Here we collect calculated values of the mean nearest-neighbour distance, longitudinal speed of sound, minimum optical phonon frequency and shear modulus for 16 crystals of space group P4/mmm that contain palladium. Every value comes from EAM calculations run in LAMMPS.

| crystal | mean nearest-neighbour distance (Å) | longitudinal speed of sound (km/s) | min. optical phonon at Γ (cm⁻¹) | shear modulus (GPa) |
|---|---|---|---|---|
| Ag6AuPd | 2.8539 | 3.665 | 74.2 | 35.54 |
| Ni2PdPt | 2.5961 | 4.359 | 90.8 | 55.54 |
| FeAuPd6 | 2.7134 | 4.480 | 86.8 | 48.64 |
| Fe2PdPt | 2.6199 | 4.504 | 113.8 | 55.44 |
| ZrCu2Pd | 2.6881 | 4.543 | 44.0 | 34.46 |
| PdPt | 2.7435 | 4.566 | 122.4 | 63.98 |
| NiPd | 2.6328 | 4.601 | 167.2 | 49.43 |
| Fe3Pd4Pt | 2.6608 | 4.712 | 84.0 | 61.22 |
| FeNi2Pd | 2.5853 | 4.774 | 151.2 | 52.28 |
| FeNiPd2 | 2.6409 | 4.793 | 134.9 | 50.50 |
| Fe7Pd6Pt | 2.6408 | 4.815 | 34.2 | 55.86 |
| Co6PdPt | 2.5612 | 4.828 | 103.9 | 57.38 |
| Fe4CoPd5 | 2.6466 | 5.003 | 51.1 | 56.83 |
| FeNi6Pd | 2.5040 | 5.167 | 129.2 | 66.23 |
| CoNi6Pd | 2.5003 | 5.319 | 128.3 | 70.12 |
| Fe9CoPd2 | 2.4905 | 5.573 | 104.6 | 71.09 |

For the mean nearest-neighbour distance, the extremes are Ag6AuPd (2.8539 Å) and Fe9CoPd2 (2.4905 Å), the former being the largest and the latter the smallest. As a general trend, a crystal with a higher longitudinal speed of sound tends to have a smaller mean nearest-neighbour distance. One case running against this is Fe3Pd4Pt, whose longitudinal speed of sound (4.712 km/s) exceeds that of Ni2PdPt (4.359 km/s) while its mean nearest-neighbour distance (2.6608 Å) is larger than that of Ni2PdPt (2.5961 Å).